Calculated with EAM in LAMMPS, the mean nearest-neighbour distance and surface energy of 14 films with (100) faces that contain silver are set out below.

| crystal | crystal structure | film | mean nearest-neighbour distance (Å) | surface energy (J/m²) |
|---|---|---|---|---|
| Co2Cu4Ag(100) | C2/m | 5.3 Å | 2.534 | 1.83 |
| Co3Ag(100) | I4/mmm | 3.7 Å | 2.521 | 1.55 |
| NiCu2Ag(100) | I-4m2 | 3.7 Å | 2.538 | 1.35 |
| Al2CuAg(100) | Imm2 | 4.4 Å | 2.656 | 1.35 |
| AgAu2Pt3(100) | C2 | 4.6 Å | 2.632 | 1.34 |
| TiAg(100) | P4/nmm | 10.2 Å | 2.852 | 1.30 |
| AlAg(100) | P2/m | 3.7 Å | 2.774 | 1.22 |
| AlAg8(100) | I4/mmm | 8.5 Å | 2.821 | 1.09 |
| Ag3Pd(100) | Pnnm | 7.5 Å | 2.781 | 1.08 |
| Ag(100) | C2/m | 8.8 Å | 2.819 | 1.08 |
| Ag8Au(100) | I4/mmm | 8.6 Å | 2.815 | 1.05 |
| AgAu3(100) | I4/mmm | 4.1 Å | 2.738 | 1.02 |
| AgAu5(100) | C2/m | 14.3 Å | 2.819 | 1.00 |
| Al5Ag(100) | C2/m | 21.2 Å | 2.837 | 0.98 |

On the whole, a larger mean nearest-neighbour distance goes with a lower surface energy. Compare TiAg(100) with AgAu3(100): the mean nearest-neighbour distance is 2.852 Å for TiAg(100) and 2.738 Å for AgAu3(100), so larger for TiAg(100), whereas the surface energy of TiAg(100), 1.30 J/m², is higher than that of AgAu3(100), 1.02 J/m². The mean nearest-neighbour distance of Co2Cu4Ag(100), 2.534 Å, is close to that of NiCu2Ag(100), 2.538 Å. Their surface energies, however, are 1.83 J/m² and 1.35 J/m².